Table of Fermi velocity, density of states near the Fermi level, maximum zone-centre phonon frequency without LO shift and mean nearest-neighbour distance for crystals with the rock-salt structure

Using GPAW and PBE, we obtained the Fermi velocity, density of states near the Fermi level, maximum zone-centre phonon frequency without LO shift and mean nearest-neighbour distance of 11 crystals with the rock-salt structure, listed in the table that follows.

| crystal | mean Fermi velocity (×10⁵ m/s) | DOS within 0.2 eV of the Fermi level (states/eV per atom) | max. phonon at Γ, no LO shift (cm⁻¹) | mean nearest-neighbour distance (Å) |
|---|---|---|---|---|
| InTe | 9.35 | 0.50 | 77.47 | 3.132 |
| InSb | 9.76 | 0.66 | 97.68 | 3.063 |
| LaSe | 6.56 | 0.63 | 176.57 | 3.052 |
| AlSb | 8.79 | 0.59 | 161.99 | 2.875 |
| InS | 7.51 | 0.51 | 113.18 | 2.839 |
| AlAs | 7.40 | 0.42 | 175.87 | 2.655 |
| TaSi | 6.39 | 0.59 | 356.14 | 2.578 |
| AlP | 6.50 | 0.34 | 225.33 | 2.538 |
| TaP | 7.22 | 0.69 | 262.58 | 2.534 |
| TaB | 6.11 | 0.19 | 582.87 | 2.300 |
| NbC | 8.03 | 0.37 | 521.07 | 2.239 |

Crystals with a larger mean nearest-neighbour distance tend to have a lower maximum zone-centre phonon frequency without LO shift, though not necessarily without exceptions. The trend does not hold for LaSe and InS. Although the mean nearest-neighbour distance of LaSe is larger (3.052 Å versus 2.839 Å), its maximum zone-centre phonon frequency without LO shift (176.57 cm⁻¹) is higher than that of InS (113.18 cm⁻¹).